## Results for point defects in crystals that contain nitrogen: outward shift of the neighbours and density of states near the Fermi level

For 9 point defects in crystals that contain nitrogen I calculated the outward shift of the neighbours and density of states near the Fermi level with PBEsol, using Quantum ESPRESSO, and the following table sets out the results.

```
crystal  crystal structure                                      defect  mean outward shift of neighbours (Å)  DOS within 0.4 eV of the Fermi level (states/eV per atom)
Hf3InN4              Pm-3m         Hf-on-In antisite, cell of 32 atoms                                 -0.01                                                      0.284
Zr3CN                  R3c                 C vacancy, cell of 29 atoms                                  0.05                                                      0.643
Nb2CN                P-3m1   N vacancy (site 2 of 2), cell of 47 atoms                                  0.00                                                      0.435
TiMoN2               P-3m1         Mo-on-Ti antisite, cell of 36 atoms                                  0.02                                                      0.311
HfTi2N3              P-3m1                Hf vacancy, cell of 23 atoms                                  0.06                                                      0.342
TiWN2                P-3m1                 W vacancy, cell of 35 atoms                                  0.05                                                      0.365
Ta5NbN6                P-6  Ta vacancy (site 2 of 4), cell of 35 atoms                                  0.06                                                      0.199
Nb6CN2               P-3m1                 N vacancy, cell of 35 atoms                                  0.02                                                      0.543
ZrTiN2                R-3m                Zr vacancy, cell of 27 atoms                                  0.04                                                      0.291
```

Here outward shift of the neighbours and density of states near the Fermi level do not follow each other in any obvious way.